Calculated transverse speed of sound, minimum optical phonon frequency and elastic constant C13 of crystals that contain mercury

Each row of the table is one of 6 crystals that contain mercury. The columns give transverse speed of sound, minimum optical phonon frequency and elastic constant C13, calculated with PBE and the program CP2K.

```
crystal,structure,transverse speed of sound (km/s),min. optical phonon at Γ (cm⁻¹),C13 (GPa)
GaInHgTe4,I-4,1.499,42,20.4
HfCu2HgS4,I-42m,1.651,39,57.6
ZnCdHgTe3,P3m1,1.575,24,24.4
CdHgTeS,P3m1,1.403,22,26.7
CdHg2Te2Se,P3m1,1.372,19,24.1
HgTe,P3_221,1.082,15,15.3
```

A tendency appears when we sort by the minimum optical phonon frequency. As the minimum optical phonon frequency becomes higher, the transverse speed of sound mostly becomes higher. An exception to the trend: GaInHgTe4 has a higher minimum optical phonon frequency than HfCu2HgS4 (42 cm⁻¹ against 39 cm⁻¹), but a lower transverse speed of sound (1.499 km/s against 1.651 km/s). The minimum optical phonon frequency ranges from 15 cm⁻¹ for HgTe to 42 cm⁻¹ for GaInHgTe4. So GaInHgTe4 has the highest value, and HgTe has the lowest. We now average the minimum optical phonon frequency over two groups. For the 3 crystals that contain cadmium, the mean is 22 cm⁻¹. For all others it is 32 cm⁻¹.